# Results for crystals of two elements: mean nearest-neighbour distance and density

Using UPET at the PET-OMat-S level, we calculated the mean nearest-neighbour distance and density of 18 crystals of two elements. The table summarizes the results. The column of mean atomic mass is derived from the formula alone.

```
crystal             mean atomic mass (u)  mean nearest-neighbour distance (Å)  density (g/cm³)
GeSn (Fmmm)                        95.67                                 2.72              6.6
Ti2Co (CdI2 type)                  51.56                                 2.55              5.8
FeMo3 (R-3m)                       85.92                                 2.67              9.7
FeSb2 (Pnnm)                       99.79                                 2.57              8.1
Ge3N4 (P6_3/m)                     39.13                                 1.85              5.1
TaNi3 (Pmmn)                       89.26                                 2.53             12.1
FeAu7 (Fm-3m)                     179.33                                 2.91             17.1
Co2Cu3 (R-3m)                      61.70                                 2.50              9.0
LaY (R3m)                         113.91                                 3.60              5.4
CoSi (Pmmn)                        43.51                                 2.34              6.5
TaGe (I-4m2)                      126.79                                 2.61             11.5
CaAs (P-62m)                       57.50                                 2.79              3.6
ZnAu3 (Cu3Au type)                164.07                                 2.90             15.9
TaW (Amm2)                        182.39                                 2.76             17.7
AlPd3 (I4/mcm)                     86.56                                 2.58              9.6
Ge3Sn (C2/m)                       84.15                                 2.55              5.2
Pd5Pb3 (Pbam)                     144.21                                 2.79             12.3
GaFe2 (P6/mmm)                     60.47                                 2.45              7.9
```

With 3.60 Å, LaY shows the largest mean nearest-neighbour distance. Ge3N4 shows the smallest, with 1.85 Å. Crystals with a higher mean atomic mass tend to have a larger mean nearest-neighbour distance as well. The trend does not hold for FeSb2 and CaAs. Although the mean atomic mass of FeSb2 is higher (99.79 u versus 57.50 u), its mean nearest-neighbour distance, 2.57 Å, is smaller than that of CaAs, 2.79 Å.